For 20 crystals that contain gallium, minimum optical phonon frequency and Fermi velocity were calculated with LDA in GPAW and are given in the table.

```
crystal      structure  min. optical phonon at Γ (cm⁻¹)  mean Fermi velocity (×10⁵ m/s)
Ca3Ga            Fm-3m                               84                            3.59
TiGaAu2        Heusler                               91                            4.21
VGaPt2         Heusler                               38                            2.56
TaGaCu2        Heusler                              155                            3.84
ScGaPd2        Heusler                              101                            6.21
ZnGaAu    half-Heusler                              151                           12.36
TiNbGa2           Pmmm                               88                            4.69
Ga2Pd     antifluorite                              168                           11.20
MnCrGa2        Heusler                              203                            3.20
ZnGaNiBi          P3m1                              110                            8.23
AlGaCo2        Heusler                              233                            2.87
TaGaNi2        Heusler                              140                            3.73
Ga2Au     antifluorite                              152                           11.30
TaGaPt2        Heusler                               34                            5.21
YGaPb     half-Heusler                              105                            5.33
AlGaNi2        Heusler                              162                            7.47
Ga2CuIr        Heusler                               99                            7.92
AlGaRu2        Heusler                              175                            5.21
HfGaNi2        Heusler                              119                            3.68
ScGaAg2        Heusler                              105                            6.49
```

The minimum optical phonon frequency ranged from 34 cm⁻¹ for TaGaPt2 to 233 cm⁻¹ for AlGaCo2. Sorting by minimum optical phonon frequency gave no clear order in Fermi velocity.

TaGaCu2 and Ga2Au had nearly the same minimum optical phonon frequency (155 cm⁻¹ and 152 cm⁻¹) but clearly different Fermi velocity: 3.84 ×10⁵ m/s against 11.30 ×10⁵ m/s. The 3 crystals that contain aluminium had a mean minimum optical phonon frequency of 190 cm⁻¹, the others one of 114 cm⁻¹.